## Table of minimum direct gap, ionisation energy and electron affinity for films with (11-20) faces

This report covers 11 films with (11-20) faces. Their minimum direct gap, ionisation energy and electron affinity were obtained from HSE06@PBE calculations carried out with GPAW 26.7.0. We did not relax the structures with the same method. They had been relaxed with r2SCAN before these calculations.

| crystal | crystal structure | film | minimum direct gap (eV) | ionisation energy (eV) | electron affinity (eV) |
|---|---|---|---|---|---|
| AlIn2Sb3(11-20) | P3m1 | 9.1 Å | 1.53 | 4.98 | 3.640 |
| KClO3(11-20) | R3m | 11.4 Å | 7.02 | 7.52 | 0.777 |
| CdPbTeS(11-20) | R3m | 6.3 Å | 2.66 | 5.45 | 2.952 |
| Cs2O(11-20) | R-3m | 14.4 Å | 2.16 | 3.27 | 1.199 |
| InAlN2(11-20) | R3m | 5.0 Å | 1.61 | 5.69 | 4.219 |
| KLuS2(11-20) | R-3m | 4.0 Å | 3.99 | 6.07 | 2.085 |
| InAlSb2(11-20) | P3m1 | 6.7 Å | 1.52 | 5.28 | 4.203 |
| KBrO3(11-20) | R3m | 8.9 Å | 5.73 | 7.61 | 1.939 |
| GaAlAs2(11-20) | R3m | 6.1 Å | 1.10 | 5.59 | 4.647 |
| AlInSbP(11-20) | P3m1 | 8.5 Å | 1.85 | 5.45 | 3.604 |
| ZnS(11-20) | wurtzite | 5.8 Å | 3.92 | 7.04 | 3.116 |

Sorted from the largest minimum direct gap to the smallest minimum direct gap, the list starts with KClO3(11-20) at 7.02 eV and ends with GaAlAs2(11-20) at 1.10 eV. Most crystals with a larger minimum direct gap show a smaller electron affinity, but this holds as a tendency rather than a rule.

An example that breaks the trend is KLuS2(11-20), which has a larger minimum direct gap than Cs2O(11-20) (3.99 eV and 2.16 eV) but an electron affinity that is larger (2.085 eV and 1.199 eV). Averaged over the 3 crystals that contain potassium, the minimum direct gap is 5.58 eV. For the remaining crystals the average is 2.04 eV.